The table below lists the volume per atom, formation energy and bulk modulus of 15 crystals that contain magnesium, calculated with PET-MAD-S 1.6 in UPET.

| crystal | structure | volume per atom (Å³) | formation energy (eV/atom) | bulk modulus (GPa) |
|---|---|---|---|---|
| Mg3In3Ge2 | Pm | 22.215 | −0.0529 | 43 |
| La4Mg3Zn | Im-3m | 30.329 | −0.1529 | 34 |
| RbNaMg2F6 | P4/mmm | 12.527 | −3.5249 | 79 |
| MgCuH3F | Amm2 | 9.521 | −0.6705 | 48 |
| Mg4Te2SeS | Pm | 28.749 | −1.2943 | 43 |
| Mg3Zn6Cd3Se4S8 | Cm | 22.825 | −1.0610 | 61 |
| BaCaY2Mg8 | P3m1 | 28.619 | −0.1037 | 30 |
| Mg2ZnCdSe4 | Pm | 26.007 | −1.1329 | 51 |
| Mg3Cd3Te5Se | P3m1 | 33.364 | −0.8638 | 37 |
| Mg3Zn3Se2S4 | P3m1 | 22.231 | −1.2859 | 61 |
| MgCd2HgSe4 | I-42m | 28.395 | −0.8076 | 47 |
| MgSn2P2 | R-3m | 22.558 | −0.2652 | 43 |
| Mg3Cd5SeS7 | R3m | 24.776 | −1.1216 | 58 |
| Mg5Cd3S8 | P-42m | 23.632 | −1.3599 | 59 |
| Mg3Zn5Te8 | Pm | 30.365 | −0.7681 | 42 |

The bulk modulus and the formation energy tend to move in opposite directions in this table, although not every pair of crystals follows the pattern. One exception is Mg3Zn6Cd3Se4S8, whose bulk modulus of 61 GPa is higher than the 43 GPa of Mg4Te2SeS, whilst its formation energy, −1.0610 eV/atom, is higher than −1.2943 eV/atom. The highest bulk modulus in the table belongs to RbNaMg2F6 and the lowest bulk modulus to BaCaY2Mg8.